# Calculated density, density of states near the Fermi level and mean nearest-neighbour distance for crystals that contain ruthenium

This table gives computed density, density of states near the Fermi level and mean nearest-neighbour distance for 8 crystals that contain ruthenium. The calculations used PBEsol as implemented in VASP 6.6.1. The mean atomic mass is not a computed result. It follows directly from the chemical formula.

| crystal | structure | density (g/cm³) | mean atomic mass (u) | DOS within 0.2 eV of the Fermi level (states/eV per atom) | mean nearest-neighbour distance (Å) |
|---|---|---|---|---|---|
| TaNbRuW | F-43m | 14.645 | 139.7 | 0.6 | 2.7402 |
| Al4NiIr2Ru | Cmmm | 10.470 | 81.5 | 0.3 | 2.5413 |
| Ti2PdRuGe4 | Pm | 7.809 | 74.2 | 0.6 | 2.5413 |
| IrRuGe | P6_3/mmc | 14.519 | 122.0 | 0.7 | 2.5279 |
| IrRuSi2 | P2_1 | 11.147 | 87.4 | 0.7 | 2.4502 |
| ZrRuN2 | P-6m2 | 8.485 | 55.1 | 0.7 | 2.1989 |
| Sc2AlRuO6 | R-3 | 4.978 | 31.4 | 0.6 | 1.9427 |
| Sc3RuC4 | Immm | 5.228 | 35.5 | 0.4 | 1.8739 |

Crystals with a higher mean atomic mass tend to have a larger mean nearest-neighbour distance. The trend is not strict. IrRuSi2 and Ti2PdRuGe4 form an exception. IrRuSi2 leads in mean atomic mass, with 87.4 u against 74.2 u. Its mean nearest-neighbour distance is smaller nonetheless, with 2.4502 Å against 2.5413 Å. TaNbRuW has the largest mean nearest-neighbour distance in the table, at 2.7402 Å. Sc3RuC4 has the smallest, at 1.8739 Å.